# Computed band gaps of crystals of space group P-4m2

Calculations with VASP 6.6.1 at the TPSS level supply the band gaps of the 9 crystals of space group P-4m2 assembled in the table. The structures had been optimised beforehand with PBEsol, a different method from that of the present calculations. The mean atomic mass given in the table is not a calculated result but follows directly from the chemical formula.

| crystal | mean atomic mass (u) | band gap (eV) |
|---|---|---|
| Lu2FeRuSi2 | 93.84 | 0.000 |
| Mg2NiAgSb2 | 76.45 | 0.000 |
| Al2Ni2CuIr | 71.19 | 0.000 |
| AlGa7As8 | 69.65 | 0.808 |
| Zn2SeS | 60.45 | 1.859 |
| ZrNbO4 | 41.35 | 0.000 |
| AlGa7N8 | 39.19 | 1.909 |
| ZrGeO4 | 37.98 | 1.245 |
| ZrTiO4 | 33.85 | 2.545 |

On the whole, the mean atomic mass and the band gap move in opposite directions: where the mean atomic mass is higher, the band gap is usually smaller. One pair that goes against it is AlGa7As8 and ZrNbO4. Although AlGa7As8 has the higher mean atomic mass, 69.65 u compared with 41.35 u, its band gap of 0.808 eV is larger than the 0.000 eV of ZrNbO4.